Maximum shift of a host atom and defect formation energy of point defects in crystals that contain sulfur

This entry collects maximum shift of a host atom and defect formation energy for 16 point defects in crystals that contain sulfur. None of the values is measured: I calculated all of them in CP2K with rev-vdW-DF2.

```
crystal    crystal structure                                                                                         defect  max. shift of a host atom (Å)  defect formation energy (eV)
Ta2ReWS8                Pmm2                                                     Ta vacancy (site 2 of 2), cell of 23 atoms                           0.10                           7.2
NbW2MoS8                Pmm2                                                      W vacancy (site 1 of 2), cell of 23 atoms                           0.10                           6.2
TaS2                P6_3/mmc                                                                   Ta vacancy, cell of 23 atoms                           0.07                           5.5
Hf5SeS9                 P3m1                                                      S vacancy (site 8 of 9), cell of 44 atoms                           0.31                           4.5
ReMo3S8                 Pmm2                                                      S vacancy (site 3 of 4), cell of 23 atoms                           0.04                           3.3
WS2                 P6_3/mmc                                                                    W vacancy, cell of 23 atoms                           0.08                           3.2
HfWSe2S2                P3m1                                                    Se vacancy (next to 3 Hf), cell of 23 atoms                           0.48                           2.2
PtSnS4                  P2/m  S vacancy (next to 2 Pt and 1 Sn), −2.25% biaxial strain in the (001) plane, cell of 23 atoms                           0.23                           2.0
Ge2TeS                   R3m                                              Te-on-Ge antisite (6-fold site), cell of 28 atoms                           0.27                           1.7
PtSn2Se5S               P3m1                                               S-on-Sn antisite (site 2 of 2), cell of 36 atoms                           0.11                           1.6
Pt2TeSeS2               P3m1                                                            Pt-on-Se antisite, cell of 24 atoms                           0.21                           1.1
NbWS4                   Pmma                                                             W-on-Nb antisite, cell of 24 atoms                           0.04                           0.7
TaMoSe2S2              P-6m2                                                              Ta interstitial, cell of 25 atoms                           0.16                           0.5
TaMoS4                 P-6m2                                                              Cu interstitial, cell of 25 atoms                           0.21                           0.3
In2SeS                   R3m                                                             S-on-Se antisite, cell of 28 atoms                           0.04                          -0.3
ZrSeS                 P6_3mc                                                              Zr interstitial, cell of 25 atoms                           0.12                          -3.8
```

Knowing the maximum shift of a host atom of a crystal in this table tells little about its defect formation energy. I treat the defects as neutral and take their energies for atoms exchanged with the pure elements.